# Crystals that contain antimony: mean nearest-neighbour distance and formation energy

The table lists the mean nearest-neighbour distance and formation energy of 7 crystals that contain antimony, calculated with rev-vdW-DF2 in VASP. The column for mean atomic mass follows from the formula of each crystal and does not depend on the calculations.

| crystal | structure | mean nearest-neighbour distance (Å) | formation energy (eV/atom) | mean atomic mass (u) |
|---|---|---|---|---|
| GeBiSbTe4 | Cm | 2.99 | -0.1432 | 130.5 |
| BiSb3Te4Se2 | Pm | 3.01 | -0.2188 | 124.3 |
| Sb4Te5Se | Cm | 2.86 | -0.1078 | 120.4 |
| ScInGe2Sb2Te8 | R3m | 2.94 | -0.3251 | 112.1 |
| Ge2SbAsTe5 | P3m1 | 2.96 | -0.0787 | 108.9 |
| GaGe2SbTe5 | P3m1 | 2.93 | -0.1196 | 108.3 |
| Ge4Sb3Br3 | P2_1/m | 2.67 | -0.1501 | 89.6 |

The mean nearest-neighbour distance ranges from 2.67 Å for Ge4Sb3Br3 to 3.01 Å for BiSb3Te4Se2. The mean nearest-neighbour distance and the mean atomic mass tend to rise together: a larger mean nearest-neighbour distance usually goes with a higher mean atomic mass. An exception is Ge2SbAsTe5, whose mean nearest-neighbour distance of 2.96 Å is larger than that of Sb4Te5Se (2.86 Å), while its mean atomic mass, 108.9 u, is lower than that of Sb4Te5Se, 120.4 u.